### Point defects in crystals that contain platinum: maximum atomic spin moment and density of states near the Fermi level

Unnamed-code calculations at the r2SCAN+rVV10 level provide the maximum atomic spin moment and density of states near the Fermi level listed here for 6 point defects in crystals that contain platinum. Before these calculations, all structures were relaxed with PBEsol.

| crystal | crystal structure | defect | max. spin moment of an atom (μB) | DOS within 0.4 eV of the Fermi level (states/eV per atom) |
|---|---|---|---|---|
| Ni2Pt | Immm | Pt vacancy, cell of 26 atoms | 0.942 | 1.0 |
| FeCo2Pt | Pmmm | Fe-on-Pt antisite, cell of 32 atoms | 3.043 | 0.9 |
| Fe6AuPt | P4/mmm | Fe vacancy (next to 8 Fe and 4 Pt), cell of 31 atoms | 3.040 | 0.8 |
| Fe2Ni3Pt3 | Pmm2 | Pt-on-Fe antisite (site 2 of 2), cell of 32 atoms | 3.350 | 0.6 |
| Fe4Ni7Pt5 | Cmm2 | 20% Ir | 3.362 | 0.6 |
| Mn3Ni2PtSb3 | P3m1 | O interstitial, cell of 37 atoms | 3.945 | 0.3 |

Crystals with a larger maximum atomic spin moment mostly have a lower density of states near the Fermi level. One exception is the Fe-on-Pt antisite in FeCo2Pt: its maximum atomic spin moment is larger than that of the Fe vacancy in Fe6AuPt (3.043 μB against 3.040 μB), yet its density of states near the Fermi level is higher (0.9 states/eV per atom against 0.8 states/eV per atom). With 1.0 states/eV per atom, the Pt vacancy in Ni2Pt has the highest density of states near the Fermi level listed, while the O interstitial in Mn3Ni2PtSb3 has the lowest at 0.3 states/eV per atom.